### Density of states near the Fermi level and mean nearest-neighbour distance of films with (111) faces

The data set covers 13 films with (111) faces. For each of them it gives the density of states near the Fermi level and mean nearest-neighbour distance, calculated with PBE using GPAW.

| crystal | crystal structure | film | DOS within 0.2 eV of the Fermi level (states/eV per atom) | mean nearest-neighbour distance (Å) |
|---|---|---|---|---|
| Al(111) | fcc | 14.0 Å | 0.47 | 2.8576 |
| K2WCl6(111) | Fm-3m | 11.5 Å | 1.31 | 2.6077 |
| Ti2Nb9(111) | – | 10 Å, Ti at the surface | 1.52 | 2.7163 |
| Fe3Pt(111) | Cu3Au type | 4.3 Å | 1.21 | 2.6108 |
| Ti2Co3Si4(111) | – | 9 Å, Ti at the surface | 0.92 | 2.3110 |
| Fe3Pd(111) | Cu3Au type | 8.6 Å | 1.22 | 2.5943 |
| Pd(111) | fcc | 13.4 Å | 2.32 | 2.7824 |
| Ta4Au(111) | – | 10 Å, Au at the surface | 1.17 | 2.7462 |
| Co(111) | fcc | 10.1 Å | 1.12 | 2.4561 |
| LiCd(111) | Fd-3m | 3.9 Å | 0.52 | 2.6884 |
| In2Pt(111) | antifluorite | 18.7 Å | 0.45 | 2.7918 |
| PtRh(111) | – | 9 Å, Rh at the surface | 1.98 | 2.7308 |
| AuMo6(111) | – | 13 Å, Au at the surface | 0.71 | 2.6712 |

Between density of states near the Fermi level and mean nearest-neighbour distance there is no evident trend across the listed crystals.